### A table of maximum shift of a host atom and outward shift of the neighbours for point defects in crystals that contain germanium

Consider the 11 point defects in crystals that contain germanium in the table below, whose maximum shift of a host atom and outward shift of the neighbours have been obtained from LDA calculations run in VASP 6.6.1.

```json
[
  {"crystal": "HfGeSn2O8", "crystal structure": "Cmm2", "defect": "Hf-on-Sn antisite (site 2 of 2), cell of 24 atoms", "max. shift of a host atom (Å)": 0.01, "mean outward shift of neighbours (Å)": 0.00},
  {"crystal": "Si3Ge3N8", "crystal structure": "P-6", "defect": "Si-on-Ge antisite, cell of 28 atoms", "max. shift of a host atom (Å)": 0.08, "mean outward shift of neighbours (Å)": -0.08},
  {"crystal": "Co4Si3Ge", "crystal structure": "R3", "defect": "Co vacancy (next to 6 Co, 2 Ge and 5 Si), cell of 31 atoms", "max. shift of a host atom (Å)": 0.11, "mean outward shift of neighbours (Å)": -0.03},
  {"crystal": "SiGeO4", "crystal structure": "Pc", "defect": "Ge-on-Si antisite, cell of 24 atoms", "max. shift of a host atom (Å)": 0.15, "mean outward shift of neighbours (Å)": 0.12},
  {"crystal": "NbGe2", "crystal structure": "P6_222", "defect": "Ge-on-Nb antisite, cell of 27 atoms", "max. shift of a host atom (Å)": 0.21, "mean outward shift of neighbours (Å)": 0.05},
  {"crystal": "Hf3Cu4Ge2", "crystal structure": "P-62m", "defect": "Cu vacancy (9-fold site), cell of 26 atoms", "max. shift of a host atom (Å)": 0.26, "mean outward shift of neighbours (Å)": -0.09},
  {"crystal": "Si5Ge5Sn2", "crystal structure": "Pm", "defect": "Ge vacancy (site 3 of 5), cell of 23 atoms", "max. shift of a host atom (Å)": 0.31, "mean outward shift of neighbours (Å)": -0.27},
  {"crystal": "Si4Ge3Sn", "crystal structure": "Pmm2", "defect": "Si vacancy (site 1 of 4), cell of 31 atoms", "max. shift of a host atom (Å)": 0.33, "mean outward shift of neighbours (Å)": -0.26},
  {"crystal": "Si2GeN4", "crystal structure": "Pm", "defect": "N vacancy (site 2 of 8), cell of 27 atoms", "max. shift of a host atom (Å)": 0.41, "mean outward shift of neighbours (Å)": -0.08},
  {"crystal": "GePbO4", "crystal structure": "Pmn2_1", "defect": "Pb vacancy, cell of 23 atoms", "max. shift of a host atom (Å)": 0.44, "mean outward shift of neighbours (Å)": 0.01},
  {"crystal": "Si3GeSnC3", "crystal structure": "P3m1", "defect": "Sn-on-Ge antisite, cell of 32 atoms", "max. shift of a host atom (Å)": 0.47, "mean outward shift of neighbours (Å)": 0.35}
]
```

The outward shift of the neighbours ranges from -0.27 Å for the Ge vacancy in Si5Ge5Sn2 up to 0.35 Å for the Sn-on-Ge antisite in Si3GeSnC3. No clear connection between the outward shift of the neighbours and the maximum shift of a host atom can be read from these values.